A look at the static permittivity, electronic permittivity and formation energy of crystals of space group Pnc2 that contain oxygen

What follows is a table of static permittivity, electronic permittivity and formation energy for 6 crystals of space group Pnc2 that contain oxygen, all of it calculated with PBEsol in VASP.

| crystal | static relative permittivity | electronic relative permittivity | formation energy (eV/atom) |
|---|---|---|---|
| ZrTiO4 | 40.7 | 6.06 | -3.323 |
| TiGeO4 | 25.6 | 5.96 | -2.445 |
| ZrHfO4 | 24.7 | 4.94 | -3.580 |
| GeSnO4 | 15.7 | 4.80 | -1.725 |
| HfSnO4 | 16.4 | 4.63 | -2.690 |
| SnSiO4 | 16.4 | 4.17 | -2.167 |

As a rule of thumb, the static permittivity and the formation energy pull in opposite directions here: where the static permittivity is higher, the formation energy tends to be lower. ZrTiO4 and ZrHfO4 break the pattern. With 40.7, ZrTiO4 has the higher static permittivity (against 24.7 for ZrHfO4), while its formation energy of -3.323 eV/atom is higher than the -3.580 eV/atom of ZrHfO4. GeSnO4 has the highest formation energy here (-1.725 eV/atom), while ZrHfO4 sits at the other end with -3.580 eV/atom. Splitting the table in two, I get a mean formation energy of -2.194 eV/atom for the 3 crystals that contain tin and of -3.116 eV/atom for the rest.